# Volume per atom and net spin moment per atom of crystals of space group Pm-3m that contain nitrogen

Each row gives volume per atom and net spin moment per atom for one of 17 crystals of space group Pm-3m that contain nitrogen. The numbers were calculated with PBE, using Quantum ESPRESSO. Measured volumes are usually a bit smaller than those from PBE. So densities from PBE are usually a bit too low.

```
crystal,volume per atom (Å³),net moment per atom (μB)
MnIr3N,13.57,0.95
Mn3AgN,12.85,2.03
TiIn3N4,12.33,0.11
Mn3PdN,12.13,1.89
Mn3IrN,11.88,1.79
Zr3VN4,11.55,0.00
Cu3RhN,11.51,0.06
Fe3PdN,11.47,1.66
Fe3RhN,11.39,1.81
Hf3CrN4,11.29,0.43
GaFe3N,10.90,1.08
Fe4N,10.89,2.00
Mn3ZnN,10.80,0.85
Mn3GaN,10.75,0.62
ZnCo3N,10.46,0.58
Ni4N,10.36,0.33
Co4N,10.29,1.29
```

We see no clear pattern between net spin moment per atom and volume per atom in this set. The mean net spin moment per atom is 1.64 μB for the 4 crystals that contain iron. It is 0.84 μB for all other entries.